## Indium-doped crystals: calculated maximum gap near the Fermi level and substitution energy

For 9 indium-doped crystals we calculated the maximum gap near the Fermi level and substitution energy with PBE, using VASP 6.6.1. The results are collected in the table below.

```
crystal,crystal structure,defect,max. gap near the Fermi level (eV),substitution energy (eV)
Si4Ge,Cm,"In-doped, cell of 30 atoms",0.5,1.24
GaN,zinc blende,"In-doped, cell of 32 atoms",1.3,1.48
Si5SnC6,P3m1,"In-doped, cell of 36 atoms",1.3,3.25
ScAlO3,R32,"In-doped, cell of 40 atoms",4.2,3.77
HfNiSn,half-Heusler,"In-doped, cell of 24 atoms",0.3,1.12
SiSnC2,P3m1,"In-doped, cell of 36 atoms",1.0,1.07
MgZnSn2O6,R3,"In-doped, cell of 40 atoms",1.8,2.14
Ti2GaCuO6,R3,"In-doped, cell of 40 atoms",1.0,0.61
MgZnO2,P3m1,"In-doped, cell of 32 atoms",1.1,3.48
```

The substitution energy spans a range from 0.61 eV for In-doped Ti2GaCuO6 up to 3.77 eV for In-doped ScAlO3. The table shows a positive tendency between substitution energy and maximum gap near the Fermi level. A higher substitution energy mostly comes with a larger maximum gap near the Fermi level. When In-doped HfNiSn and In-doped Ti2GaCuO6 are compared, the tendency is reversed: In-doped HfNiSn has the higher substitution energy, 1.12 eV against 0.61 eV, yet its maximum gap near the Fermi level is smaller, 0.3 eV against 1.0 eV.

We consider neutral defects only, and the energies assume atoms are exchanged with the pure elements.